Mean nearest-neighbour distance, density and formation energy of crystals of space group P-6m2

The table lists the mean nearest-neighbour distance, density and formation energy of 12 crystals of space group P-6m2, calculated with PET-MAD-S 1.6 in UPET. The mean atomic mass requires no calculation beyond the formula.

```
crystal,mean nearest-neighbour distance (Å),density (g/cm³),mean atomic mass (u),formation energy (eV/atom)
Ag2SnBi,3.00,9.6,136,0.202
Ga5Cd,2.93,6.8,77,0.144
BaAlSi,2.85,3.8,64,-0.480
BiSbS4,2.76,5.4,76,0.065
Sc2AlAs3,2.72,4.6,57,-0.992
K2Be2SbAs,2.72,3.2,49,-0.425
Na6SeC,2.66,2.1,29,0.040
Na6CS,2.64,1.8,23,0.040
Mo2PN,2.27,8.1,59,-0.452
Sc3InN4,2.15,4.6,38,-1.574
ScV2IN2,2.15,5.9,50,-0.858
Na2GaBC2,2.12,3.3,25,0.316
```

A higher density generally goes with a higher mean atomic mass. ScV2IN2 and BaAlSi run against this tendency. ScV2IN2 has the higher density, 5.9 g/cm³ against 3.8 g/cm³, but its mean atomic mass, 50 u, is lower than the 64 u of BaAlSi. BaAlSi has heavier atoms than ScV2IN2 and is nevertheless less dense. Its atoms take up more room, 27.7 Å³ per atom compared with 14.1 Å³, and since density is mean atomic mass over volume per atom, this is what makes BaAlSi the less dense crystal. The same deviation also occurs for Mo2PN and BiSbS4. With 8.1 g/cm³, Mo2PN has the higher density of the two (BiSbS4: 5.4 g/cm³), yet its mean atomic mass of 59 u is lower than the 76 u of BiSbS4. Although the atoms of BiSbS4 are heavier on average than those of Mo2PN, the density of BiSbS4 is lower. This follows from the volume per atom, which is 23.5 Å³ for BiSbS4 and 12.1 Å³ for Mo2PN. Since density is mean atomic mass over volume per atom, the larger volume accounts for the difference. Highest value of density: Ag2SnBi, 9.6 g/cm³. Lowest value: Na6CS, 1.8 g/cm³.